This table contains band gaps of 18 crystals of space group Immm that contain oxygen, computed at the PBEsol level with FLEUR MaX-R8.1. Structural relaxation had been carried out separately, with PBE, prior to these calculations. Unlike the other columns, the mean atomic mass follows from the formula alone.

\begin{tabular}{lrr}
\hline
crystal & band gap (eV) & mean atomic mass (u) \\
\hline
ZrHf2O6 & 3.40 & 60.5 \\
Na2PtO2 & 1.34 & 54.6 \\
Hf2SiSnO8 & 1.92 & 52.6 \\
Ce2ZrO6 & 1.95 & 51.9 \\
Hf2SiGeO8 & 1.49 & 48.8 \\
GeSn3O8 & 0.56 & 46.4 \\
TiSn3O8 & 1.62 & 44.3 \\
HfGe3O8 & 1.31 & 43.7 \\
TaNbV2O8 & 0.00 & 42.0 \\
HfTiGe2O8 & 1.36 & 41.6 \\
ZrNb2O6 & 0.00 & 41.4 \\
Zr3GeO8 & 2.00 & 39.5 \\
Mg2CdO3 & 1.55 & 34.8 \\
TiGe3O8 & 1.54 & 32.8 \\
Si2GeSnO8 & 2.09 & 31.3 \\
Mg2ZnO3 & 2.62 & 27.0 \\
TiSi3O8 & 1.70 & 21.7 \\
NaO & 1.80 & 19.5 \\
\hline
\end{tabular}

No clear relation between the mean atomic mass and the band gap is seen in this table.